**Net spin moment per atom and volume per atom of crystals of three elements**

Below are 9 crystals of three elements. For each one the table gives the net spin moment per atom and volume per atom, as calculated with PBE in VASP.

| crystal | net moment per atom (μB) | volume per atom (Å³) |
|---|---|---|
| MgCu5O6 (P3m1) | 0.13 | 11.78 |
| LiFe6Si4 (R-3m) | 0.00 | 11.90 |
| Na2VF6 (P-31m) | 0.11 | 13.32 |
| LuCo4As2 (Pmn2_1) | 0.00 | 13.62 |
| GaCo4Bi (P-6m2) | 0.59 | 13.69 |
| Mn3Zn2Tl (P4/mmm) | 1.72 | 15.85 |
| Hf9Co2As4 (P4/mbm) | 0.00 | 18.32 |
| Mg3Mn3In2 (C2) | 0.00 | 18.75 |
| CeGa6Pd (P4/mmm) | 0.08 | 19.14 |

The largest volume per atom in the table belongs to CeGa6Pd (19.14 Å³). The smallest volume per atom belongs to MgCu5O6 (11.78 Å³). For these crystals, net spin moment per atom and volume per atom do not follow each other in any clear way.

The volumes from PBE are usually slightly larger than measured, so the densities here are likely slightly low.